Table of minimum direct gap, density and mean nearest-neighbour distance for crystals that contain magnesium

The following table holds the minimum direct gap, density and mean nearest-neighbour distance of 12 crystals that contain magnesium. The values come from calculations in CP2K with PBE+D3. The calculations do not determine the mean atomic mass, which the formula gives.

| crystal | mean atomic mass (u) | minimum direct gap (eV) | density (g/cm³) | mean nearest-neighbour distance (Å) |
|---|---|---|---|---|
| MgZnTe2 (P-4m2) | 86.22 | 1.5 | 4.574 | 2.7031 |
| MgTe (P6_422) | 75.95 | 1.4 | 4.195 | 2.8314 |
| MgSiAs2 (I-42d) | 50.56 | 1.5 | 3.546 | 2.4370 |
| Mg3As2 (Pn-3m) | 44.55 | 0.5 | 3.119 | 2.6803 |
| MgZn3S4 (Cm) | 43.59 | 2.3 | 3.542 | 2.3487 |
| Mg3Zn4O7 (R3m) | 31.89 | 1.1 | 4.291 | 1.9993 |
| MgZnO2 (P4/mmm) | 30.42 | 2.7 | 5.150 | 2.1400 |
| MgCdC2O6 (R-3) | 25.67 | 4.4 | 3.959 | 1.4858 |
| Mg3ZnO4 (Pm-3m) | 25.29 | 3.2 | 4.316 | 2.1349 |
| CaMgF4 (Cmmm) | 23.40 | 6.6 | 2.801 | 2.0748 |
| MgAl2N2 (R-3m) | 21.26 | 1.7 | 3.132 | 2.0080 |
| MgO (wurtzite) | 20.15 | 3.1 | 2.715 | 2.0006 |

MgTe shows the largest mean nearest-neighbour distance in the table, 2.8314 Å. The smallest mean nearest-neighbour distance, 1.4858 Å, belongs to MgCdC2O6. Ordering the crystals by mean atomic mass shows that the mean nearest-neighbour distance is generally larger where the mean atomic mass is higher. The tendency does not hold for Mg3Zn4O7 compared with Mg3ZnO4. Although the mean atomic mass of Mg3Zn4O7 is higher, at 31.89 u against 25.29 u, its mean nearest-neighbour distance of 1.9993 Å is smaller than the 2.1349 Å of Mg3ZnO4. MgCdC2O6 and MgAl2N2 form another exception. Of the two, MgCdC2O6 has the higher mean atomic mass, 25.67 u against 21.26 u, but its mean nearest-neighbour distance of 1.4858 Å is smaller than the 2.0080 Å of MgAl2N2. The mean atomic mass of MgCdC2O6, 25.67 u, is close to that of Mg3ZnO4, 25.29 u. Their mean nearest-neighbour distances differ clearly: 1.4858 Å against 2.1349 Å.